Calculated lattice parameters a of crystals with the fluorite structure

We calculate the lattice parameters a of 10 crystals with the fluorite structure with PBEsol, using VASP, and collect the values in the table below. The formula fixes the mean atomic mass, so this column does not depend on the calculations.

```
crystal,mean atomic mass (u),a (Å)
NbH2,32,4.5156
PbF2,82,5.8918
CO2,15,4.4246
AgB2,43,5.1041
PtSe2,118,6.2011
AgO2,47,5.0688
CaF2,26,5.4242
BeH2,4,3.9232
CdH2,38,5.0198
MgH2,9,4.7185
```

On the whole, the mean atomic mass rises with the lattice parameter a, with some exceptions. An exception is CaF2: its lattice parameter a of 5.4242 Å is larger than that of AgO2 (5.0688 Å), while its mean atomic mass of 26 u is lower than that of AgO2 (47 u).